Computed values of density of states near the Fermi level and defect formation energy for germanium vacancies

The table lists the density of states near the Fermi level and defect formation energy of 15 germanium vacancies, calculated with r2SCAN in GPAW.

<table>
<tr><th>crystal</th><th>crystal structure</th><th>defect</th><th>DOS within 0.4 eV of the Fermi level (states/eV per atom)</th><th>defect formation energy (eV)</th></tr>
<tr><td>Ge2PbC3</td><td>P3m1</td><td>Ge vacancy (site 2 of 2), cell of 23 atoms</td><td>0.3</td><td>3.98</td></tr>
<tr><td>Si7Ge3Sn2</td><td>P3m1</td><td>Ge vacancy (site 2 of 3), cell of 35 atoms</td><td>0.2</td><td>3.71</td></tr>
<tr><td>Si4GeC</td><td>P3m1</td><td>Ge vacancy, cell of 23 atoms</td><td>0.2</td><td>3.38</td></tr>
<tr><td>Si4Ge3C</td><td>R3m</td><td>Ge vacancy (site 2 of 3), cell of 31 atoms</td><td>0.1</td><td>3.03</td></tr>
<tr><td>Ge11Pb</td><td>P3m1</td><td>Ge vacancy (site 5 of 11), cell of 47 atoms</td><td>0.1</td><td>2.45</td></tr>
<tr><td>Ta2W2Si5Ge3</td><td>Pm</td><td>Ge vacancy (next to 2 Ge, 3 Si, 2 Ta and 3 W), cell of 23 atoms</td><td>0.4</td><td>2.20</td></tr>
<tr><td>Pt4SiGe</td><td>Cmmm</td><td>Ge vacancy, cell of 23 atoms</td><td>0.3</td><td>1.95</td></tr>
<tr><td>Si2Ge5Sn</td><td>P3m1</td><td>Ge vacancy (next to 3 Si and 1 Sn), cell of 31 atoms</td><td>0.2</td><td>1.89</td></tr>
<tr><td>SiGe</td><td>C2/c</td><td>Ge vacancy, cell of 31 atoms</td><td>0.2</td><td>1.89</td></tr>
<tr><td>SiGeSn</td><td>P3m1</td><td>Ge vacancy (next to 1 Ge and 3 Sn), cell of 23 atoms</td><td>0.2</td><td>1.87</td></tr>
<tr><td>SiGe2C</td><td>P-4m2</td><td>Ge vacancy, cell of 31 atoms</td><td>0.2</td><td>1.76</td></tr>
<tr><td>Ge5Sn</td><td>P3m1</td><td>Ge vacancy (site 5 of 5), cell of 23 atoms</td><td>0.2</td><td>1.66</td></tr>
<tr><td>Ge</td><td>Pm-3m</td><td>Ge vacancy, cell of 31 atoms</td><td>0.4</td><td>0.55</td></tr>
<tr><td>Si5Ge3SnC3</td><td>Cm</td><td>Ge vacancy (site 2 of 3), cell of 23 atoms</td><td>0.2</td><td>0.47</td></tr>
<tr><td>Ge3C</td><td>P-6m2</td><td>Ge vacancy (site 3 of 3), cell of 31 atoms</td><td>0.2</td><td>0.30</td></tr>
</table>

The highest defect formation energy in the table belongs to the Ge vacancy in Ge2PbC3, the lowest defect formation energy to the Ge vacancy in Ge3C. The table shows no clear relation between defect formation energy and density of states near the Fermi level. The defects are neutral, and their energies refer to atoms exchanged with the pure elements.